Calculated minimum optical phonon frequency and c-axis lattice thermal conductivity at 300 K of crystals of two elements

Below are 6 crystals of two elements with their minimum optical phonon frequency and c-axis lattice thermal conductivity at 300 K. We computed them with r2SCAN, using the unnamed code.

| crystal | min. optical phonon at Γ (cm⁻¹) | c-axis lattice thermal conductivity at 300 K (W/(m K)) |
|---|---|---|
| HgS (R3m) | 19.00 | 1 |
| HgO (P3_221) | 37.55 | 2 |
| CaF2 (rutile) | 39.67 | 11 |
| CdS (R3m) | 29.58 | 11 |
| InSb (wurtzite) | 31.65 | 14 |
| InP (P4_2/mnm) | 20.35 | 33 |

Across the table, the minimum optical phonon frequency ranges from 19.00 cm⁻¹ for HgS to 39.67 cm⁻¹ for CaF2. We see no clear link between the minimum optical phonon frequency and the c-axis lattice thermal conductivity at 300 K here.